### Silicon vacancies: calculated maximum shift of a host atom and density of states near the Fermi level

The table lists the maximum shift of a host atom and density of states near the Fermi level of 10 silicon vacancies, calculated with r2SCAN in the unnamed plane-wave code.

<table>
<tr><th>crystal</th><th>crystal structure</th><th>defect</th><th>max. shift of a host atom (Å)</th><th>DOS within 0.4 eV of the Fermi level (states/eV per atom)</th></tr>
<tr><td>TaSi3C4</td><td>Cm</td><td>Si vacancy (site 1 of 3), cell of 23 atoms</td><td>0.20</td><td>0.27</td></tr>
<tr><td>Si9GeC2</td><td>Cm</td><td>Si vacancy (site 9 of 9), cell of 23 atoms</td><td>0.51</td><td>0.20</td></tr>
<tr><td>Si4Ge3C</td><td>Cm</td><td>Si vacancy (site 1 of 4), cell of 31 atoms</td><td>1.84</td><td>0.17</td></tr>
<tr><td>CoNiSi4</td><td>P4/mmm</td><td>Si vacancy, cell of 23 atoms</td><td>0.04</td><td>0.29</td></tr>
<tr><td>Si5Ge3Sn6</td><td>Cm</td><td>Si vacancy (next to 1 Ge and 3 Si), cell of 27 atoms</td><td>2.28</td><td>0.22</td></tr>
<tr><td>TiNb2MoSi8</td><td>C222</td><td>Si vacancy (next to 1 Mo, 3 Nb, 9 Si and 1 Ti), cell of 23 atoms</td><td>0.16</td><td>0.36</td></tr>
<tr><td>W2MoSi6</td><td>C2/m</td><td>Si vacancy (next to 2 Mo, 5 Si and 3 W), cell of 26 atoms</td><td>0.10</td><td>0.33</td></tr>
<tr><td>ZrTiSi4</td><td>F222</td><td>Si vacancy (next to 9 Si, 2 Ti and 3 Zr), cell of 35 atoms</td><td>0.11</td><td>0.40</td></tr>
<tr><td>ThSiS</td><td>I4/mmm</td><td>Si vacancy, cell of 29 atoms</td><td>0.16</td><td>0.24</td></tr>
<tr><td>Si4GeC3</td><td>Amm2</td><td>Si vacancy (next to 4 C), cell of 47 atoms</td><td>0.41</td><td>0.17</td></tr>
</table>

- Averaged over the 4 crystals that contain germanium, the density of states near the Fermi level is 0.19 states/eV per atom, compared with 0.32 states/eV per atom for the rest.
- The maximum shift of a host atom generally runs against the density of states near the Fermi level: a higher density of states near the Fermi level mostly comes with a smaller maximum shift of a host atom.
- The tendency does not hold for the Si vacancy in Si5Ge3Sn6 and the Si vacancy in Si4GeC3. With 0.22 states/eV per atom against 0.17 states/eV per atom, the Si vacancy in Si5Ge3Sn6 leads in density of states near the Fermi level, while its maximum shift of a host atom of 2.28 Å is larger than the 0.41 Å of the Si vacancy in Si4GeC3.